The formation energy, mean nearest-neighbour distance and band gap of some crystals of four elements

The table gives calculated values for 19 crystals of four elements. It shows the formation energy, mean nearest-neighbour distance and band gap. We used r2SCAN in VASP for all of them.

| crystal | structure | formation energy (eV/atom) | mean nearest-neighbour distance (Å) | band gap (eV) |
|---|---|---|---|---|
| HfW2Si3Ge3 | I4mm | -0.133 | 2.66 | 0.0 |
| Sr3Ti2SnO9 | P4/mmm | -3.151 | 2.13 | 2.3 |
| Al4In2As3N3 | Cm | -0.590 | 2.07 | 0.0 |
| CdAg2SiTe4 | Aem2 | -0.147 | 2.65 | 0.0 |
| Ta4NbVN6 | P-6 | -1.323 | 2.07 | 0.0 |
| In6Sb3PN2 | Cm | 0.097 | 2.44 | 0.0 |
| Nb2Cr2CN | P4mm | -0.570 | 2.07 | 0.0 |
| Mg2GeSnO6 | Cc | -2.220 | 1.87 | 2.7 |
| RbRu2BiO6 | P4/mmm | -1.226 | 2.11 | 0.0 |
| AlFe6SnC2 | Fm-3m | 0.092 | 2.08 | 0.0 |
| CsAg2Br2Cl | Ama2 | -1.105 | 2.82 | 2.6 |
| ScGeBiTe4 | Cmme | -0.483 | 2.96 | 0.0 |
| Pt2Ru2Si3Ge | Pm | -0.614 | 2.42 | 0.0 |
| MgZnIN | R3m | -0.410 | 2.39 | 0.0 |
| YScC3N6 | Cm | -0.925 | 1.41 | 2.4 |
| YSc2In2N5 | R-3m | -1.242 | 2.31 | 1.1 |
| Y2AlInN4 | Pmm2 | -1.195 | 2.25 | 1.7 |
| Ge4TeSeS2 | Pmmm | -0.047 | 2.78 | 0.0 |
| Nb2SbPO10 | Pm | -2.171 | 1.78 | 0.9 |

The highest formation energy belongs to In6Sb3PN2, with 0.097 eV/atom. The lowest formation energy belongs to Sr3Ti2SnO9, with -3.151 eV/atom. Crystals with a higher formation energy mostly have a smaller band gap. This is a trend, not a strict rule.

An exception is CsAg2Br2Cl. Its formation energy is higher than that of Nb2SbPO10, at -1.105 eV/atom against -2.171 eV/atom. Its band gap is larger, though, at 2.6 eV against 0.9 eV. 4 crystals in the table contain oxygen. Their mean formation energy is -2.192 eV/atom. The other crystals have a mean formation energy of -0.573 eV/atom. For formation energy, RbRu2BiO6 and YSc2In2N5 are almost equal (-1.226 eV/atom and -1.242 eV/atom). For band gap, they are clearly apart (0.0 eV and 1.1 eV).